Table of point defects in crystals that contain tin with maximum atomic spin moment, distance to the site's neighbours and change in volume per atom

The table lists the maximum atomic spin moment, distance to the site's neighbours and change in volume per atom of 7 point defects in crystals that contain tin. All values were calculated with r2SCAN in the unnamed plane-wave code.

| crystal | crystal structure | defect | max. spin moment of an atom (μB) | mean distance to neighbours (Å) | change in volume (%) |
|---|---|---|---|---|---|
| SnSiO4 | C222_1 | Sb-doped, cell of 24 atoms | 0.20 | 1.9745 | 1.671 |
| SnO2 | rutile | 6.25% As | 0.45 | 2.4434 | 6.981 |
| SnC | P6_3mc | 6.25% V, +0.8% biaxial strain in the (0001) plane | 0.83 | 2.0384 | −0.804 |
| Cu2ZnSnS4 | I-4 | Co-doped, cell of 40 atoms | 2.08 | 2.2546 | −1.894 |
| ZnSnP2 | I-42d | Cr-doped, cell of 32 atoms | 2.36 | 2.3241 | −1.870 |
| CuSn | NiAs type | Fe-doped, cell of 32 atoms | 2.55 | 2.6462 | −0.029 |
| MnCo2Sn | Heusler | 12.5% Ga | 3.50 | 2.5032 | −1.486 |

Crystals with a larger distance to the site's neighbours mostly have a larger maximum atomic spin moment as well. Not every pair follows the trend. For SnO2 with 6.25% As, the distance to the site's neighbours is 2.4434 Å and the maximum atomic spin moment is 0.45 μB. For Co-doped Cu2ZnSnS4, they are 2.2546 Å and 2.08 μB. So SnO2 with 6.25% As has the larger distance to the site's neighbours but the smaller maximum atomic spin moment. The distance to the site's neighbours ranges from 1.9745 Å for Sb-doped SnSiO4 to 2.6462 Å for Fe-doped CuSn.